Below are the mean nearest-neighbour distance, density and density of states near the Fermi level of 14 crystals that contain lanthanum. The values are results of PBE calculations carried out with SIESTA 5.4.2. Unlike the other columns, the mean atomic mass is not calculated but taken from the formula.

<table>
<tr><th>crystal</th><th>structure</th><th>mean atomic mass (u)</th><th>mean nearest-neighbour distance (Å)</th><th>density (g/cm³)</th><th>DOS within 0.2 eV of the Fermi level (states/eV per atom)</th></tr>
<tr><td>LaTiO3</td><td>cubic perovskite</td><td>47</td><td>2.14</td><td>6.28</td><td>0.424</td></tr>
<tr><td>CaLaSn2O6</td><td>R32</td><td>51</td><td>2.21</td><td>5.84</td><td>0.121</td></tr>
<tr><td>BaLaBi</td><td>I4/mmm</td><td>162</td><td>3.57</td><td>6.64</td><td>1.109</td></tr>
<tr><td>NaLaZn2Ag2</td><td>Cm</td><td>85</td><td>2.83</td><td>6.24</td><td>0.651</td></tr>
<tr><td>Li6LaSc</td><td>R-3m</td><td>28</td><td>2.90</td><td>2.04</td><td>1.267</td></tr>
<tr><td>La2PtSi6</td><td>Amm2</td><td>71</td><td>2.56</td><td>5.69</td><td>0.365</td></tr>
<tr><td>La3In</td><td>Cu3Au type</td><td>133</td><td>3.61</td><td>6.64</td><td>1.425</td></tr>
<tr><td>LaAl2N3</td><td>P-3m1</td><td>39</td><td>2.20</td><td>5.61</td><td>0.177</td></tr>
<tr><td>LaS</td><td>rock salt</td><td>85</td><td>2.95</td><td>5.51</td><td>0.585</td></tr>
<tr><td>Ba3LaBi2</td><td>Immm</td><td>161</td><td>3.61</td><td>6.26</td><td>0.959</td></tr>
<tr><td>LaRhSi3</td><td>I4mm</td><td>65</td><td>2.56</td><td>5.92</td><td>0.365</td></tr>
<tr><td>LaAl2</td><td>cubic Laves</td><td>64</td><td>3.05</td><td>4.72</td><td>0.644</td></tr>
<tr><td>LaCu3Sn2</td><td>P6/mmm</td><td>94</td><td>2.80</td><td>7.62</td><td>0.491</td></tr>
<tr><td>La2AgPtGe2</td><td>P-6m2</td><td>121</td><td>2.83</td><td>8.53</td><td>0.589</td></tr>
</table>

- The mean nearest-neighbour distance and the density of states near the Fermi level tend to increase together: crystals with a larger mean nearest-neighbour distance mostly have a higher density of states near the Fermi level.
- LaS has a larger mean nearest-neighbour distance than NaLaZn2Ag2 (2.95 Å against 2.83 Å), but its density of states near the Fermi level is lower (0.585 states/eV per atom against 0.651 states/eV per atom).
- The same kind of exception occurs for CaLaSn2O6 and LaTiO3. Although CaLaSn2O6 has the larger mean nearest-neighbour distance of the two (2.21 Å against 2.14 Å), its density of states near the Fermi level is lower: 0.121 states/eV per atom against 0.424 states/eV per atom.
- Li6LaSc and LaS differ little in mean nearest-neighbour distance (2.90 Å against 2.95 Å) but clearly in density of states near the Fermi level (1.267 states/eV per atom against 0.585 states/eV per atom).
- Of all crystals in the table, La3In has the highest density of states near the Fermi level, at 1.425 states/eV per atom. CaLaSn2O6 has the lowest, at 0.121 states/eV per atom.

Volumes calculated with PBE are usually slightly larger than measured ones, which makes the densities slightly too low.